Values of minimum direct gap and electron affinity for a set of films with (11-20) faces that contain arsenic

This table lists the minimum direct gap and electron affinity of 8 films with (11-20) faces that contain arsenic. All values were calculated with HSEsol in the unnamed plane-wave code. A note on structures. These were relaxed with PBEsol before the calculations here.

\begin{tabular}{lrrrr}
\hline
crystal & crystal structure & film & minimum direct gap (eV) & electron affinity (eV) \\
\hline
Al4SbAsP2(11-20) & R3m & 4.0 Å & 2.60 & 3.6 \\
Ga5As3P2(11-20) & R3m & 7.9 Å & 2.21 & 3.9 \\
Ga2In3As2P3(11-20) & R3m & 8.2 Å & 1.91 & 3.8 \\
Ga4InAs5(11-20) & R3m & 8.1 Å & 1.83 & 3.8 \\
AlInSbAs(11-20) & P3m1 & 8.6 Å & 1.79 & 3.7 \\
Ga4Sb2AsP(11-20) & – & 8 Å, P at the surface & 1.54 & 3.9 \\
Al3InSb3As(11-20) & R3m & 13.0 Å & 0.78 & 4.3 \\
Ga4Sb2AsN(11-20) & – & 8 Å, N at the surface & 0.65 & 4.3 \\
\hline
\end{tabular}

Compare two groups. Group one: the 4 crystals that contain phosphorus, with a mean electron affinity of 3.8 eV. Group two: the rest, with 4.0 eV. A rough rule holds in this set. A larger electron affinity tends to come with a smaller minimum direct gap. Treat it as a tendency only. Not every pair follows the trend. For Ga5As3P2(11-20) the electron affinity is 3.9 eV and the minimum direct gap is 2.21 eV. For AlInSbAs(11-20) they are 3.7 eV and 1.79 eV. So Ga5As3P2(11-20) has the larger electron affinity, but its minimum direct gap is larger.